### Crystals of four elements and their density and mean nearest-neighbour distance

Below are 10 crystals of four elements. Their density and mean nearest-neighbour distance were calculated with PET-OMAD-S+D3(BJ). The program was UPET. The mean atomic mass comes from the formula alone. No calculation was needed for it.

```
crystal,structure,density (g/cm³),mean atomic mass (u),mean nearest-neighbour distance (Å)
AlGa2B3N6,P-6,3.3,23.57,1.5527
Al4Te2SeS,P3m1,3.9,59.27,2.4988
KY2CuS4,Cmcm,4.0,51.09,2.5242
AlGa2In3P6,Pm,4.4,58.06,2.3818
Zn2Cd2TeS3,P3m1,5.2,72.42,2.4113
AlGaIn2Sb4,R3m,5.5,101.67,2.6801
Ga4In4As7P,Pm,5.5,80.85,2.4644
Cd3TeSeS,Pmm2,5.7,95.98,2.5657
Zn2GeSnN4,Pc,6.5,47.27,1.9194
Ba2LaTaO6,Fm-3m,7.1,69.05,2.2259
```

AlGaIn2Sb4 has the largest mean nearest-neighbour distance, with 2.6801 Å. AlGa2B3N6 has the smallest, with 1.5527 Å. As a rule, a larger mean nearest-neighbour distance goes with a higher mean atomic mass in this table. The tendency does not hold for KY2CuS4 and Zn2Cd2TeS3. The mean nearest-neighbour distance of KY2CuS4 is 2.5242 Å, that of Zn2Cd2TeS3 is 2.4113 Å. The mean atomic mass of KY2CuS4 is 51.09 u, that of Zn2Cd2TeS3 is 72.42 u, so it is lower for KY2CuS4. The mean nearest-neighbour distance of KY2CuS4 is 2.5242 Å, close to the 2.5657 Å of Cd3TeSeS. Yet the mean atomic mass of KY2CuS4 is 51.09 u, while that of Cd3TeSeS is 95.98 u.